Using r2SCAN as implemented in the unnamed plane-wave code, we computed the substitution energy, distance to the site's neighbours and gap between filled and empty levels of 9 sulfur-doped crystals. The table below summarizes these values.

| crystal | crystal structure | defect | substitution energy (eV) | mean distance to neighbours (Å) | gap between filled and empty levels (eV) |
|---|---|---|---|---|---|
| Al4SbP3 | Cm | S-doped, cell of 32 atoms | 0.33 | 2.437 | 0.000 |
| ScInN2 | Pmn2_1 | S-doped, cell of 32 atoms | 0.57 | 2.489 | 0.000 |
| Sc4In3N7 | C2/m | S-doped, cell of 28 atoms | 1.32 | 2.504 | 0.000 |
| MgTi2O5 | Cmcm | S-doped, cell of 48 atoms | 4.80 | 2.367 | 2.436 |
| AlAgO2 | R-3m | S-doped, cell of 52 atoms | 3.95 | 2.259 | 1.761 |
| TaP | I4_1md | S-doped, cell of 36 atoms | −0.11 | 2.534 | 0.000 |
| YSc5In2N8 | R3m | S-doped, cell of 48 atoms | 0.87 | 2.514 | 0.000 |
| GeSe2 | I-42d | S-doped, cell of 48 atoms | −0.13 | 2.244 | 2.007 |
| Cu2GeO4 | I4_1/amd | S-doped, cell of 28 atoms | 2.71 | 2.181 | 0.494 |

Crystals with a larger distance to the site's neighbours tend to have a smaller gap between filled and empty levels. Compare S-doped MgTi2O5 with S-doped Cu2GeO4. The distance to the site's neighbours is larger for S-doped MgTi2O5 (2.367 Å against 2.181 Å), but the gap between filled and empty levels of S-doped MgTi2O5 is larger (2.436 eV against 0.494 eV). Averaged over the 3 crystals that contain oxygen, the distance to the site's neighbours is 2.269 Å, compared with 2.454 Å for the remaining ones.

All defects considered are neutral, with energies given for atoms exchanged with the pure elements.